Crystals of space group Pnma and their calculated band gap and formation energy

The table below lists the band gap and formation energy of 7 crystals of space group Pnma, as calculated with r2SCAN in GPAW. No calculation is needed for the mean atomic mass, since it follows from the formula alone.

\begin{tabular}{lrrr}
\hline
crystal & band gap (eV) & formation energy (eV/atom) & mean atomic mass (u) \\
\hline
BaH2 & 3.3 & -0.6272 & 46 \\
TiO2 & 3.6 & -3.2342 & 27 \\
SrH2 & 3.6 & -0.6610 & 30 \\
CaH2 & 3.5 & -0.6653 & 14 \\
Ca2Ge & 0.6 & -0.7062 & 51 \\
PdGe & 0.0 & -0.4278 & 90 \\
BiSI & 2.2 & -0.5813 & 123 \\
\hline
\end{tabular}

Among all entries, PdGe shows the highest formation energy and TiO2 the lowest formation energy, with values of -0.4278 eV/atom and -3.2342 eV/atom respectively. In general, a higher mean atomic mass goes along with a higher formation energy in these crystals, with some exceptions. The tendency does not hold for Ca2Ge and SrH2. Here the crystal with the higher mean atomic mass is Ca2Ge (51 u against 30 u), but the formation energy of Ca2Ge (-0.7062 eV/atom) is lower than that of SrH2 (-0.6610 eV/atom). With one element stepping down its group through CaH2 -0.6653 eV/atom, SrH2 -0.6610 eV/atom, BaH2 -0.6272 eV/atom, the formation energy rises from each member to the next.